Crystals of three elements: calculated densities of states near the Fermi level

Calculated values of densities of states near the Fermi level are reported here for 18 crystals of three elements. They were obtained with VASP at the r2SCAN level. The structures employed here were taken from earlier relaxations performed with PBE. The mean atomic mass listed in the table is not a calculated quantity but follows directly from the chemical formula.

```
crystal	mean atomic mass (u)	DOS within 0.2 eV of the Fermi level (states/eV per atom)
TiTaN (P4/nmm)	81	0.829
TaVW2 (P2/m)	150	0.817
TlCu2S2 (I4/mmm)	79	0.588
TaNbN (P4/nmm)	96	0.533
Fe5Co3Pt2 (P4/mmm)	85	0.479
Co3PtSi4 (R3)	61	0.426
ZrAgS2 (R3m)	66	0.399
Al2NiPt (Pmmm)	77	0.359
NiPdSi2 (P2_1/m)	55	0.306
SrSi2Sn2 (P-3m1)	76	0.236
Pt2SiGe (Pmc2_1)	123	0.230
RbAgF3 (I4/mcm)	50	0.226
BaAu4Sb2 (R-3m)	167	0.225
TaNbS8 (P422)	53	0.209
ScAgC2 (P4/nmm)	44	0.208
MnCdTe2 (P4/mmm)	106	0.206
CsTlCl3 (cubic perovskite)	89	0.202
Si2Ge3Pb5 (Cm)	131	0.142
```

The mean atomic mass and the density of states near the Fermi level do not appear to be correlated in any obvious way for these crystals.